**Maximum zone-centre phonon frequencies without LO shift of selected crystals that contain selenium**

The maximum zone-centre phonon frequencies without LO shift of 10 crystals that contain selenium were determined by SevenNet-0+D3(BJ) calculations in SevenNet 0.13.0 and are presented below. Unlike the other columns, the mean atomic mass is determined by the formula alone and not by the calculations.

```
crystal,mean atomic mass (u),"max. phonon at Γ, no LO shift (cm⁻¹)"
Ga4TeSeS2 (P3m1),68.7,291
In4TeSe2S (P3m1),97.1,249
Be2HgSeS2 (Imm2),60.3,516
GaSe (R3m),74.3,285
In6Se5S (Cm),93.0,263
Sb2As2Te3Se3 (Cm),101.3,193
GaInTeSe (P-6m2),97.8,245
InSe (P-6m2),96.9,235
RbLuSe2 (R-3m),104.6,167
Bi4Se3S3 (C2/m),116.9,225
```

The maximum zone-centre phonon frequency without LO shift generally runs counter to the mean atomic mass, being lower in crystals whose mean atomic mass is higher. A counterexample is given by In4TeSe2S and InSe. With a mean atomic mass of 97.1 u, In4TeSe2S exceeds InSe (96.9 u) in this respect, but its maximum zone-centre phonon frequency without LO shift, 249 cm⁻¹, is higher than the 235 cm⁻¹ found for InSe. The maximum zone-centre phonon frequency without LO shift ranges from 167 cm⁻¹ for RbLuSe2 to 516 cm⁻¹ for Be2HgSeS2.